Below you'll find 15 crystals of space group R3m with their Young's modulus, maximum zone-centre phonon frequency without LO shift and elastic constant C33. These are calculated values. The method was PBEsol, run in the unnamed code.

| crystal | Young's modulus (GPa) | max. phonon at Γ, no LO shift (cm⁻¹) | C33 (GPa) |
|---|---|---|---|
| TiVMoC2 | 357 | 691 | 455.93 |
| WGeC2 | 238 | 662 | 417.83 |
| NbSiC2 | 208 | 699 | 386.10 |
| Y2ScGaN4 | 211 | 606 | 360.92 |
| TiNbC | 92 | 670 | 273.92 |
| AgSbS2 | 43 | 324 | 148.72 |
| Al4CdAs4Te | 80 | 363 | 128.58 |
| In5As3P2 | 74 | 317 | 110.77 |
| ZnAlSbSe | 71 | 344 | 108.20 |
| ZnInAsSe | 68 | 230 | 105.71 |
| ZnTe | 62 | 199 | 97.82 |
| CaMgSi2Ge2 | 91 | 404 | 91.52 |
| GaInBiAs | 57 | 234 | 87.04 |
| AgInTe2 | 29 | 179 | 63.09 |
| Cd2PCl | 25 | 300 | 35.23 |

Crystals with a higher Young's modulus mostly have a higher maximum zone-centre phonon frequency without LO shift as well. It is a tendency, not a strict rule. ZnInAsSe is one case that doesn't fit. Its Young's modulus of 68 GPa is higher than the 43 GPa of AgSbS2. Its maximum zone-centre phonon frequency without LO shift of 230 cm⁻¹ is lower than the 324 cm⁻¹ of AgSbS2. TiNbC and CaMgSi2Ge2 have nearly the same Young's modulus, 92 GPa and 91 GPa. Their maximum zone-centre phonon frequency without LO shift differs clearly, 670 cm⁻¹ against 404 cm⁻¹.